**Computed band gaps: crystals of space group P-4m2**

Quantum ESPRESSO 7.5 calculations with TPSS give the band gaps listed here for 7 crystals of space group P-4m2. The structures used here are r2SCAN relaxations. Mean atomic mass is fixed by the formula, so it is not a result of these calculations.

| crystal | band gap (eV) | mean atomic mass (u) |
|---|---|---|
| ZrHf3O8 | 4.62 | 63 |
| AlBN2 | 2.68 | 16 |
| HfTiO4 | 2.67 | 48 |
| ZrTi3O8 | 2.63 | 30 |
| RbTiCuN2 | 0.91 | 45 |
| Al3BP2N2 | 0.41 | 23 |
| HfVO4 | 0.00 | 49 |

Of all crystals here, ZrHf3O8 has the largest band gap and HfVO4 the smallest. The mean atomic mass does not follow the band gap in any clear way here. AlBN2 and HfTiO4 match in band gap (2.68 eV against 2.67 eV) but not in mean atomic mass (16 u against 48 u).